Volume per atom and density of states near the Fermi level of crystals of four elements

The table below lists the volume per atom and density of states near the Fermi level of 8 crystals of four elements. All values were calculated with PBEsol in VASP 6.6.1.

```
crystal              volume per atom (Å³)  DOS within 0.2 eV of the Fermi level (states/eV per atom)
TiNbSi2C4 (P3m1)                    11.86                                                      0.314
Ta2CoNiSi2 (R3m)                    14.58                                                      0.508
La2Ti2TeO5 (P4/mmm)                 15.31                                                      0.423
Li2GaPTe (P4/mmm)                   19.59                                                      0.254
Ti2SnPbS6 (P4/mmm)                  20.66                                                      0.306
Li2TaNbSe6 (R-3)                    21.00                                                      0.126
InBSbAs (Pm)                        22.62                                                      0.135
Ga2InBi2P (I-4m2)                   29.24                                                      0.150
```

Of all the crystals in the table, Ta2CoNiSi2 has the highest density of states near the Fermi level, at 0.508 states/eV per atom, and Li2TaNbSe6 has the lowest density of states near the Fermi level, at 0.126 states/eV per atom. As a rule, crystals with a higher density of states near the Fermi level have a smaller volume per atom, though the rule does not hold in every case. Ga2InBi2P does not follow this pattern. Its density of states near the Fermi level of 0.150 states/eV per atom is higher than the 0.126 states/eV per atom of Li2TaNbSe6, yet its volume per atom, 29.24 Å³, is larger than that of Li2TaNbSe6 (21.00 Å³).